This table gives the minimum direct gap, surface energy, ionisation energy and mean nearest-neighbour distance of 8 films with (100) faces. The figures were calculated, using PBEsol+D3(BJ) within SIESTA.

| crystal | crystal structure | film | minimum direct gap (eV) | surface energy (J/m²) | ionisation energy (eV) | mean nearest-neighbour distance (Å) |
|---|---|---|---|---|---|---|
| Si3GeO8(100) | Cmmm | 9.1 Å | 2.74 | 2.0 | 7.7 | 1.753 |
| ZnO(100) | P4_2/mnm | 8.3 Å | 1.39 | 1.2 | 5.8 | 1.893 |
| ZnCdO2(100) | Pmn2_1 | 6.8 Å | 1.12 | 1.4 | 5.7 | 1.983 |
| ZnHgF4(100) | Cmmm | 3.5 Å | 1.09 | 0.8 | 6.6 | 2.108 |
| Zn3SeS2(100) | Imm2 | 9.6 Å | 2.46 | 0.8 | 6.0 | 2.314 |
| Cd2TeSe(100) | Pmn2_1 | 6.7 Å | 1.93 | 0.5 | 5.6 | 2.656 |
| In2PBr(100) | Pmn2_1 | 6.2 Å | 0.58 | 0.6 | 4.7 | 2.718 |
| AlIn2Sb3(100) | I-4m2 | 9.2 Å | 0.86 | 0.7 | 4.5 | 2.741 |

For the surface energy, the extremes are Si3GeO8(100) (2.0 J/m²) and Cd2TeSe(100) (0.5 J/m²), the former being the highest and the latter the lowest. There is a tendency, rather than a strict rule, for a larger mean nearest-neighbour distance to accompany a lower surface energy.

One case running against this is AlIn2Sb3(100), whose mean nearest-neighbour distance (2.741 Å) exceeds that of Cd2TeSe(100) (2.656 Å) while its surface energy (0.7 J/m²) is higher than that of Cd2TeSe(100) (0.5 J/m²). The mean surface energy is 1.5 J/m² among the 3 crystals that contain oxygen and 0.7 J/m² among those that do not.